### Calculated density and lattice parameter a for crystals with the cubic perovskite structure that contain fluorine

The table below lists the density and lattice parameter a of 10 crystals with the cubic perovskite structure that contain fluorine, calculated with PBEsol in VASP. The mean atomic mass follows from the formula alone and is not computed.

| crystal | mean atomic mass (u) | density (g/cm³) | a (Å) |
|---|---|---|---|
| CaLiF3 | 20.8 | 3.427 | 3.69 |
| NaMgF3 | 20.9 | 2.925 | 3.90 |
| KMgF3 | 24.1 | 3.166 | 3.98 |
| KZnF3 | 32.3 | 4.017 | 4.06 |
| KFeF3 | 30.4 | 3.705 | 4.08 |
| AgPdF3 | 54.3 | 6.274 | 4.16 |
| NaCaF3 | 24.0 | 2.375 | 4.38 |
| AgHgF3 | 73.1 | 6.869 | 4.45 |
| NaSnF3 | 39.7 | 3.668 | 4.48 |
| TlPbF3 | 93.7 | 7.673 | 4.66 |

Of all entries, TlPbF3 has the highest density (7.673 g/cm³) and NaCaF3 the lowest (2.375 g/cm³). A higher mean atomic mass mostly goes with a higher density in this table. An exception: NaCaF3 has a higher mean atomic mass than CaLiF3 (24.0 u and 20.8 u), but the density of NaCaF3, 2.375 g/cm³, is lower than that of CaLiF3, 3.427 g/cm³. Density equals the mean atomic mass divided by the volume per atom. For NaCaF3 the volume per atom is 16.8 Å³, for CaLiF3 it is 10.1 Å³. The larger volume of NaCaF3 more than offsets its heavier atoms, which makes NaCaF3 the less dense crystal. Split the table into the 3 crystals that contain sodium and the rest. The mean density is 2.989 g/cm³ for the first group and 5.019 g/cm³ for the second.